# Table of volume per atom and formation energy: crystals that contain indium

For 7 crystals that contain indium we have calculated the volume per atom and formation energy with LDA, and the runs were done in VASP 6.6.1. The results are tabulated below. Mean atomic masses are worked out from the formulae alone and are not part of the computed results.

\begin{tabular}{lrrrr}
\hline
crystal & structure & volume per atom (Å³) & formation energy (eV/atom) & mean atomic mass (u) \\
\hline
GaIn2Sb3 & P3m1 & 31.739 & -0.080 & 110.8 \\
AlGa3In2Sb6 & Pm & 29.911 & -0.091 & 99.7 \\
GaInSe2 & I4/mcm & 23.649 & -0.454 & 85.6 \\
ZrIn3N4 & Pm-3m & 12.442 & -0.418 & 61.5 \\
Sc2InN3 & P-3m1 & 11.372 & -1.542 & 41.1 \\
Al3InN4 & Cmmm & 9.243 & -1.079 & 31.5 \\
InB3N4 & P-43m & 7.834 & -0.541 & 25.4 \\
\hline
\end{tabular}

The volume per atom is largest for GaIn2Sb3 (31.739 Å³) and smallest for InB3N4 (7.834 Å³). If the table is sorted by volume per atom, it is sorted by mean atomic mass too, without exception. Of the crystals listed, 3 contain gallium. Their mean volume per atom is 28.433 Å³, whilst the others come to 10.223 Å³.